Listed below are 15 crystals of three elements with their formation energy, degree of spin polarisation near the Fermi level and net spin moment per atom, as obtained from PBEsol calculations in VASP 6.6.1. The mean atomic mass is not a calculated result but follows directly from the chemical formula.

| crystal | structure | formation energy (eV/atom) | degree of spin polarisation (%) | net moment per atom (μB) | mean atomic mass (u) |
|---|---|---|---|---|---|
| CuMoF6 | R-3 | −2.135 | 100 | 0.1 | 34 |
| LaVO3 | Imma | −3.039 | 95 | 0.4 | 48 |
| ZrCrN2 | R-3m | −1.249 | 87 | 0.5 | 43 |
| VBiO3 | P4mm | −1.770 | 83 | 0.4 | 62 |
| Fe2SiGe | Pmn2_1 | −0.292 | 52 | 0.6 | 53 |
| In2Co3Te2 | R-3m | 0.017 | 45 | 0.3 | 95 |
| FeMoB2 | Pmc2_1 | −0.436 | 40 | 0.4 | 43 |
| Mn2Co2N | Cmmm | −0.178 | 38 | 1.3 | 48 |
| V2MnSi | Heusler | −0.286 | 36 | 0.0 | 46 |
| Cr2CN | P4/mmm | −0.182 | 27 | 0.8 | 33 |
| NbAl2Co | P4/mmm | −0.311 | 19 | 0.1 | 51 |
| MnAl2B6 | C2/m | −0.130 | 15 | 0.2 | 19 |
| CrMo2N | P6_3/mmc | 0.054 | 12 | 0.3 | 64 |
| TaMnGa2 | Cmmm | −0.124 | 9 | 0.7 | 94 |
| TaNbCo4 | F-43m | −0.230 | 6 | 0.1 | 85 |

In general, a higher formation energy goes with a lower degree of spin polarisation near the Fermi level in this table, although the relation does not hold for every pair. An exception to this tendency is In2Co3Te2: its formation energy is higher than that of NbAl2Co (0.017 eV/atom against −0.311 eV/atom), yet its degree of spin polarisation near the Fermi level is higher (45 % against 19 %). Likewise, a higher formation energy is obtained for MnAl2B6 than for TaNbCo4 (−0.130 eV/atom against −0.230 eV/atom), while the degree of spin polarisation near the Fermi level of MnAl2B6, at 15 %, is higher than the 6 % computed for TaNbCo4. The 3 crystals that contain vanadium have a mean degree of spin polarisation near the Fermi level of 71 %, the remaining ones a mean of 38 %.